**Calculated net spin moments per atom of crystals that contain aluminium**

The net spin moments per atom given here for 7 crystals that contain aluminium were obtained by calculation, with RPBE as the method and VASP as the code. The geometries entering the workflow had already been relaxed using PBEsol, not the method of the property calculations. The mean atomic mass listed here is derived from the formula, not computed by the workflow.

\begin{tabular}{lrrr}
\hline
crystal & structure & net moment per atom (μB) & mean atomic mass (u) \\
\hline
La2AlRuO6 & P4/mmm & 0.07 & 50 \\
CrAl8Mo & C2/m & 0.08 & 36 \\
CrAlF5 & Immm & 0.57 & 25 \\
Al2CoO4 & spinel & 0.43 & 25 \\
AlIn3Co2Ni2 & I4mm & 0.18 & 76 \\
La2VAlO6 & P4/mmm & 0.19 & 45 \\
La2AlFeO6 & P4/mmm & 0.25 & 46 \\
\hline
\end{tabular}

Of the crystals in the table, CrAlF5 has the largest net spin moment per atom, at 0.57 μB, and La2AlRuO6 the smallest net spin moment per atom, at 0.07 μB. In general, a higher mean atomic mass goes along with a smaller net spin moment per atom in these crystals, with some exceptions. One exception is La2AlFeO6 compared with CrAl8Mo. Although the mean atomic mass of La2AlFeO6 is higher, at 46 u against 36 u, its net spin moment per atom of 0.25 μB is larger than the 0.08 μB of CrAl8Mo.